This table contains calculated values of effective electron mass and band gap for 6 crystals that contain nitrogen. The calculations used r2SCAN+D3(BJ) and were carried out in VASP 6.6.1. Prior to these calculations, all structures were relaxed with r2SCAN. The column for mean atomic mass is derived from the composition alone.

```
crystal      structure  mean atomic mass (u)  electron mass (mₑ)  band gap (eV)
Sn3N4            I-43d                 58.88                 0.1          0.554
Sn3N4           P6_3/m                 58.88                 0.1          0.541
Hg2Ge2N3Cl3         R3                 69.48                 0.1          0.569
MgGeN2             R3m                 31.24                 0.2          0.663
Si3N4            Fd-3m                 20.04                 0.4          4.033
GaInH6N2F6          Cm                 20.79                 0.5          5.587
```

Crystals with a larger effective electron mass mostly have a larger band gap as well.